## Calculated band gaps of crystals of two elements

The calculations cover 17 crystals of two elements. They were run with G0W0@PBE in ABINIT. The table collects the resulting band gaps. Before these calculations, all structures had been relaxed with PBEsol. Mean atomic mass needs no calculation of the crystal. The formula fixes it.

```
crystal     structure  mean atomic mass (u)  band gap (eV)
CaF2           Pmc2_1                    26         10.268
BaCl2        fluorite                    69          7.875
SrCl2        fluorite                    53          7.706
CaCl2        fluorite                    37          7.636
RbBr        rock salt                    83          6.782
NaH         rock salt                    12          6.098
CaI2             Pnnm                    98          5.510
Na2Se    antifluorite                    42          3.561
GeO2         P4_2/mnm                    35          3.311
SiC          wurtzite                    20          3.068
BaO         rock salt                    77          3.063
Rb2O     antifluorite                    62          2.635
BP           wurtzite                    21          1.711
SiGe             Pmma                    50          0.844
OsAs2            Pnnm                   113          0.838
K3Bi            Fm-3m                    82          0.744
Cu2S             R-3m                    53          0.584
```

CaF2 has the largest band gap here, 10.268 eV. Cu2S has the smallest, 0.584 eV. Compare the band gap with the mean atomic mass. No clear pattern connects the two in this table. The series CaCl2 7.636 eV, SrCl2 7.706 eV, BaCl2 7.875 eV replaces one element by the next one down its group. The band gap goes up every time.